Table: bulk modulus and shear modulus, crystals that contain iodine

Calculated bulk modulus and shear modulus for 13 crystals that contain iodine (PBE+D3(BJ), VASP). The mean atomic mass is not a calculated result but follows from the formula.

```
crystal	structure	bulk modulus (GPa)	mean atomic mass (u)	shear modulus (GPa)
CdHgI4	C2/m	18	136.77	7
CdI2	R-3m	18	122.07	9
La2GeI2	C2/m	25	120.85	14
SbAsI6	R3	13	119.76	8
LaYGeI2	P2/m	26	110.85	16
ScAgI4	P2/m	17	110.07	8
AsPI6	R3	13	108.41	10
NaInI4	P3m1	22	107.57	3
VI2	CdI2 type	23	101.58	13
Y2GeI2	C2/m	26	100.85	17
CaMg2I6	C2/m	16	94.45	9
ZrHfI2N2	R3m	54	91.92	27
InSbI3Cl3	P3	11	90.45	6
```

Of all entries, ZrHfI2N2 shows the highest shear modulus (27 GPa) and NaInI4 the lowest (3 GPa). The shear modulus broadly follows the bulk modulus: a higher bulk modulus usually comes with a higher shear modulus. NaInI4 goes against this: its bulk modulus is higher than that of AsPI6 (22 GPa against 13 GPa), yet its shear modulus of 3 GPa is lower than the 10 GPa of AsPI6. Caution: some of these crystals exist only on paper, and the calculations cannot tell which of them can be made.